For this sheet I ran r2SCAN calculations in GPAW on 10 crystals of space group P4/mmm. The table gives the resulting densities of states near the Fermi level. The structures used here had already been relaxed with PBEsol. I did not calculate the mean atomic mass. It is fixed by the chemical formula alone.

```
crystal    DOS within 0.2 eV of the Fermi level (states/eV per atom)  mean atomic mass (u)
CoNiSi4                                                         0.17                    38
ScAlIn2O6                                                       0.25                    40
Sc2ZnSi                                                         0.61                    46
CoRuSi2                                                         0.43                    54
GaCo4Ru3                                                        1.23                    76
Al2CoPt                                                         0.26                    77
TaAlCo2                                                         0.65                    81
FeCo2Pt                                                         0.71                    92
NbRu                                                            1.09                    97
NiPt                                                            1.01                   127
```

Crystals with a higher mean atomic mass mostly have a higher density of states near the Fermi level as well. Not every pair follows this. For FeCo2Pt the mean atomic mass is 92 u and for GaCo4Ru3 it is 76 u, so FeCo2Pt has the higher mean atomic mass, yet the density of states near the Fermi level of FeCo2Pt, 0.71 states/eV per atom, is lower than that of GaCo4Ru3, 1.23 states/eV per atom.